The following 18 crystals of three elements were calculated with r2SCAN in the unnamed code, and the table reports their Debye temperature, maximum zone-centre phonon frequency without LO shift and elastic constant C11.

\begin{tabular}{lrrrr}
\hline
crystal & structure & elastic Debye temperature (K) & max. phonon at Γ, no LO shift (cm⁻¹) & C11 (GPa) \\
\hline
PtRhIr2 & I4/mmm & 401 & 203 & 515.7 \\
AlAgS2 & P3m1 & 349 & 445 & 136.0 \\
ZrNb3N4 & P-6m2 & 728 & 649 & 584.0 \\
Sn2SeS3 & R-3m & 279 & 312 & 82.4 \\
Cu3Ag3Sn2 & P-6m2 & 245 & 186 & 134.1 \\
WSiGe & P4/nmm & 544 & 413 & 403.5 \\
AlGaO3 & cubic perovskite & 610 & 868 & 293.9 \\
TaNbC2 & P4/nmm & 654 & 626 & 604.3 \\
Hf2AlCu & P4/mmm & 282 & 294 & 170.9 \\
AgPdSn2 & P-3m1 & 193 & 184 & 103.7 \\
CuInS2 & I-42d & 289 & 320 & 94.2 \\
TaAlIr2 & P4/mmm & 398 & 364 & 489.6 \\
TiAl2Ag & I-4m2 & 420 & 327 & 171.3 \\
HfTi2C3 & I4/mmm & 724 & 686 & 500.1 \\
HfPtSi & half-Heusler & 311 & 260 & 246.9 \\
Al3InO6 & R3 & 770 & 726 & 432.8 \\
Ti2TaRu3 & P4/mmm & 430 & 313 & 412.6 \\
TiCo6Mo & P-6m2 & 576 & 316 & 459.6 \\
\hline
\end{tabular}

The highest maximum zone-centre phonon frequency without LO shift in the table belongs to AlGaO3 (868 cm⁻¹), and the lowest to AgPdSn2 (184 cm⁻¹). Crystals with a higher Debye temperature tend to have a higher maximum zone-centre phonon frequency without LO shift as well, although the trend is not without exceptions. A case that does not fit is the comparison of TiCo6Mo (Debye temperature 576 K, maximum zone-centre phonon frequency without LO shift 316 cm⁻¹) with AlAgS2 (Debye temperature 349 K, maximum zone-centre phonon frequency without LO shift 445 cm⁻¹), where the higher Debye temperature is accompanied by a lower maximum zone-centre phonon frequency without LO shift. The 3 crystals that contain tin have a mean maximum zone-centre phonon frequency without LO shift of 227 cm⁻¹, compared with 454 cm⁻¹ for the others.